Table of electron affinity and minimum direct gap for films with (110) faces

Calculated electron affinity and minimum direct gap of 9 films with (110) faces (PBE+D3(BJ), Quantum ESPRESSO). All calculations used structures relaxed earlier with PBEsol.

| crystal | crystal structure | film | electron affinity (eV) | minimum direct gap (eV) |
|---|---|---|---|---|
| RbH(110) | rock salt | 8.4 Å | 0.927 | 2.621 |
| RbCl(110) | CsCl type | 13.7 Å | 1.137 | 4.335 |
| CsI(110) | rock salt | 13.5 Å | 1.602 | 3.508 |
| BaS(110) | rock salt | 15.7 Å | 2.105 | 1.735 |
| SrCaSbI(110) | P4/mmm | 6.6 Å | 3.036 | 0.844 |
| GaN(110) | zinc blende | 11.1 Å | 4.146 | 1.633 |
| ZnSe2(110) | Pa-3 | 8.8 Å | 4.226 | 0.978 |
| CdSe(110) | zinc blende | 12.9 Å | 4.460 | 1.177 |
| BAs(110) | zinc blende | 10.1 Å | 4.751 | 1.578 |

On the whole, the minimum direct gap is smaller where the electron affinity is larger. BAs(110) is an exception: its electron affinity is larger than that of SrCaSbI(110) (4.751 eV against 3.036 eV), yet its minimum direct gap is larger (1.578 eV against 0.844 eV). At 4.751 eV, the electron affinity of BAs(110) is the largest electron affinity in the table. At 0.927 eV, that of RbH(110) is the smallest electron affinity.